Effective electron mass and effective hole mass in crystals that contain silicon

This table gives calculated values of the effective electron mass and effective hole mass for 12 crystals that contain silicon. The calculations were carried out with GLLB-SC in GPAW 26.7.0. All structures had first been relaxed using LDA, and these calculations start from the relaxed geometries. The mean atomic mass is derived from the composition given by the formula, not from any calculation.

| crystal | structure | electron mass (mₑ) | mean atomic mass (u) | hole mass (mₑ) |
|---|---|---|---|---|
| Si2Ge3Sn | Imm2 | 0.263 | 65.5 | 0.126 |
| HfSiC2 | P3m1 | 0.404 | 57.6 | 1.136 |
| Zn4SiGe3N8 | P1 | 0.244 | 38.7 | 0.591 |
| Ge2SiN4 | P2_1/m | 0.344 | 32.8 | 1.736 |
| HfSi5N8 | I-4 | 0.482 | 30.8 | 2.207 |
| HfSi7C8 | P3m1 | 1.474 | 29.4 | 0.881 |
| Si2GeN4 | P2_1/m | 0.410 | 26.4 | 1.246 |
| Si7SnC8 | P3m1 | 0.435 | 25.7 | 0.668 |
| ZrSi5N8 | I-4 | 0.473 | 24.6 | 2.407 |
| TiSi7C8 | P3m1 | 1.329 | 21.3 | 0.831 |
| Si2N2O | Cmc2_1 | 0.478 | 20.0 | 2.672 |
| Si2CO6 | C2 | 0.555 | 18.2 | 3.217 |

Crystals with a higher mean atomic mass tend to have a smaller effective electron mass, although the relation is not strict. The comparison of HfSi7C8 with Si2N2O runs against this pattern. Although HfSi7C8 has a higher mean atomic mass (29.4 u versus 20.0 u), its effective electron mass of 1.474 mₑ is larger than that of Si2N2O (0.478 mₑ).